**Calculated density of states near the Fermi level and Fermi velocity of crystals of space group P4/mmm**

This table lists the density of states near the Fermi level and Fermi velocity of 9 crystals of space group P4/mmm, calculated with r2SCAN in VASP. All geometries were relaxed with PBE first, and the values here were calculated on those. Unlike the other columns, the mean atomic mass is simply worked out from each formula.

```
crystal  mean atomic mass (u)  DOS within 0.2 eV of the Fermi level (states/eV per atom)  mean Fermi velocity (×10⁵ m/s)
Zn2CuAg                    76                                                      0.244                          12.496
HfNbC2                     74                                                      0.284                           7.458
NiCuHg2                   131                                                      0.480                           6.836
TiNbC2                     41                                                      0.307                           6.615
MnSn                       87                                                      0.762                           5.530
Zn2TeSe                    84                                                      0.340                           4.779
HfVCN                      64                                                      0.402                           4.311
TiNbRu2                    86                                                      0.730                           3.530
Zr2CuOs                   109                                                      0.744                           3.384
```

In most cases, the crystals with a higher density of states near the Fermi level show a lower Fermi velocity. Not every pair fits. The density of states near the Fermi level of NiCuHg2 is higher than that of Zn2TeSe (0.480 states/eV per atom against 0.340 states/eV per atom), and still the Fermi velocity of NiCuHg2 is higher (6.836 ×10⁵ m/s against 4.779 ×10⁵ m/s). The density of states near the Fermi level ranges from 0.244 states/eV per atom for Zn2CuAg up to 0.762 states/eV per atom for MnSn. The mean density of states near the Fermi level is 0.331 states/eV per atom across the 3 crystals that contain carbon, compared with 0.550 states/eV per atom across the others.